**Table of minimum direct gaps for crystals that contain sulfur**

Here we list 9 crystals that contain sulfur together with their minimum direct gaps. The values are results of TPSS calculations that we run in Quantum ESPRESSO 7.5. We take the structures from an earlier relaxation with PBE. The column for mean atomic mass comes from the formula alone.

| crystal | structure | minimum direct gap (eV) | mean atomic mass (u) |
|---|---|---|---|
| Ba3WS6 | Fm-3m | 0.228 | 79 |
| CdZnS2 | R3m | 1.463 | 60 |
| CdZnS2 | P3m1 | 1.519 | 60 |
| CdZnS2 | P-4m2 | 1.553 | 60 |
| NaS | P-62m | 1.891 | 28 |
| ZnS | P6_3mc | 2.255 | 49 |
| MgZn3S4 | Cm | 2.475 | 44 |
| SrS | rock salt | 3.104 | 60 |
| MgS | rock salt | 3.972 | 28 |

The table shows a tendency for mean atomic mass to fall where minimum direct gap rises. The tendency does not hold for SrS and NaS. With 3.104 eV against 1.891 eV, SrS has the larger minimum direct gap, yet its mean atomic mass (60 u) is higher than that of NaS (28 u). The table places MgS at one end of the minimum direct gap range, with 3.972 eV, and Ba3WS6 at the other, with 0.228 eV.